## Table of crystals of space group P-62m with density and volume per atom

We tabulate the density and volume per atom for 6 crystals of space group P-62m. Every entry was calculated. The method is PBEsol, and the program is GPAW.

```
crystal   density (g/cm³)  volume per atom (Å³)
K5NaSe3               2.4                35.361
SrAs                  4.5                29.998
TiVGe                 6.4                14.852
ScAgGe                7.0                17.848
Zr6FeTe2              7.8                20.403
NiPdSi                8.6                12.364
```

- The density ranges from 2.4 g/cm³ to 8.6 g/cm³. The low end is K5NaSe3. The high end is NiPdSi.
- Crystals with a larger volume per atom mostly have a lower density. This is a tendency, not a strict rule.
- Zr6FeTe2 and TiVGe go against this tendency. Zr6FeTe2 has the larger volume per atom, 20.403 Å³ against 14.852 Å³. Yet its density is higher, 7.8 g/cm³ against 6.4 g/cm³.
- Compare Zr6FeTe2 with TiVGe. The atoms of Zr6FeTe2 have a mean mass of 95.38 u. Those of TiVGe have 57.15 u. This difference more than makes up for the larger volume per atom of Zr6FeTe2. It is the reason Zr6FeTe2 is denser.